# Crystals of three elements: calculated bulk modulus and volume per atom

For 8 crystals of three elements, the bulk modulus and volume per atom were calculated with PBEsol in GPAW. The results are given in the following table.

```
crystal,structure,bulk modulus (GPa),volume per atom (Å³)
ZrMoN2,P4/mmm,306.5,10.766
Ge3Se2S,P-3m1,69.1,20.589
Al3SbAs2,P3m1,64.5,24.942
LaYCl6,P-6,40.6,24.256
CaLiGa,P-6m2,28.3,22.715
Na3AsSe4,P-42_1c,22.4,24.217
KNa2Bi,Heusler,18.1,30.042
CsAlS2,C2/c,17.1,29.985
```

The volume per atom tends to decrease as the bulk modulus increases. Crystals whose bulk modulus is higher mostly show a smaller volume per atom. The tendency is not followed by Al3SbAs2 and CaLiGa. Here Al3SbAs2 has the higher bulk modulus, 64.5 GPa compared with 28.3 GPa, while its volume per atom of 24.942 Å³ is larger than the value of 22.715 Å³ for CaLiGa. The highest bulk modulus in the table belongs to ZrMoN2 (306.5 GPa). The lowest belongs to CsAlS2 (17.1 GPa).